# Crystals of space group Imm2 compared by density, shear modulus, Poisson's ratio and longitudinal speed of sound

Calculations with PET-OMat-S in UPET supplied the density, shear modulus, Poisson's ratio and longitudinal speed of sound for the 14 crystals of space group Imm2 listed here.

| crystal | density (g/cm³) | shear modulus (GPa) | Poisson's ratio | longitudinal speed of sound (km/s) |
|---|---|---|---|---|
| InAu2Sb3 | 8.4 | 11.2 | 0.405 | 2.9 |
| NbVO4 | 3.0 | 22.6 | 0.399 | 6.7 |
| LaZnCu | 7.0 | 15.6 | 0.368 | 3.3 |
| CoIrRuSi6 | 6.7 | 60.8 | 0.339 | 6.1 |
| GaIn2SbN2 | 6.4 | 35.0 | 0.319 | 4.5 |
| Sc2Al2GaN5 | 3.8 | 70.7 | 0.305 | 8.1 |
| ZrHfS | 8.4 | 57.5 | 0.295 | 4.9 |
| In2BSb3 | 5.7 | 26.1 | 0.272 | 3.8 |
| GaIn2Sb2P | 5.2 | 24.2 | 0.271 | 3.9 |
| VWN2 | 11.5 | 210.3 | 0.258 | 7.5 |
| VMoN2 | 7.7 | 208.3 | 0.256 | 9.1 |
| AlGa2AsP2 | 3.9 | 45.2 | 0.241 | 5.9 |
| NbVP2 | 5.8 | 105.0 | 0.238 | 7.3 |
| Ga2Se2S | 4.3 | 20.3 | 0.183 | 3.5 |

The highest longitudinal speed of sound in the table belongs to VMoN2 (9.1 km/s), the lowest to InAu2Sb3 (2.9 km/s). Broadly speaking, longitudinal speed of sound and shear modulus increase together in this table. The tendency does not hold everywhere. For NbVO4, the longitudinal speed of sound is 6.7 km/s, above the 4.5 km/s of GaIn2SbN2, but the shear modulus of NbVO4, 22.6 GPa, is lower than that of GaIn2SbN2, 35.0 GPa. Those 4 crystals that contain vanadium average 7.7 km/s in longitudinal speed of sound, while the remaining ones average 4.7 km/s.